The table lists the minimum direct gap and volume per atom of 8 crystals that contain selenium, calculated with revPBE in Quantum ESPRESSO. The mean atomic mass follows directly from the formula.

```
crystal            minimum direct gap (eV)  volume per atom (Å³)  mean atomic mass (u)
Mg2SeS (P3m1)                          2.8                 25.52                    40
CaSe (rock salt)                       3.1                 27.24                    60
ZnAl2Se4 (spinel)                      1.4                 22.26                    62
LiInSe2 (I-42d)                        1.6                 27.84                    70
ZnSe (wurtzite)                        1.2                 24.15                    72
SrSe (rock salt)                       2.9                 32.15                    83
RuSe2 (Pa-3)                           0.6                 18.19                    86
ScSnSe2I (I-4m2)                       0.8                 35.31                    90
```

The minimum direct gap mostly falls as the mean atomic mass rises: a higher mean atomic mass tends to come with a smaller minimum direct gap. SrSe goes against this: its mean atomic mass is higher than that of ZnAl2Se4 (83 u against 62 u), yet its minimum direct gap is larger (2.9 eV against 1.4 eV). The minimum direct gap ranges from 0.6 eV for RuSe2 to 3.1 eV for CaSe.